For 8 crystals that contain oxygen, the minimum direct gaps were calculated with PBE+D3(BJ), using CP2K. The results are collected in the table that follows. Before these calculations, the structures were relaxed with a different method, LDA. The mean atomic mass in the table is not a result of the calculations. It follows directly from the chemical formula.

| crystal | structure | minimum direct gap (eV) | mean atomic mass (u) |
|---|---|---|---|
| Si3GeO8 | C2/m | 4.01 | 23.7 |
| SiGeN2O | Cc | 4.00 | 28.9 |
| SiCO4 | Cmmm | 2.25 | 17.3 |
| Cs2CdSe2O6 | R-3m | 4.23 | 57.5 |
| MgZn2O3 | C2/m | 2.36 | 33.8 |
| Rb2CdSe2O6 | R-3m | 4.31 | 48.8 |
| LaAlO3 | R-3c | 3.96 | 42.8 |
| Na2CdSe2O6 | R-3m | 4.01 | 37.5 |

- A higher mean atomic mass usually goes along with a larger minimum direct gap, although the pattern is not strict.
- One departure from the rule concerns LaAlO3 and Si3GeO8. Although LaAlO3 has the higher mean atomic mass (42.8 u, compared with 23.7 u), its minimum direct gap of 3.96 eV is smaller than the 4.01 eV of Si3GeO8.
- The minimum direct gap ranges from 2.25 eV for SiCO4 to 4.31 eV for Rb2CdSe2O6.
- The 3 crystals that contain selenium have a mean minimum direct gap of 4.18 eV, the others one of 3.32 eV.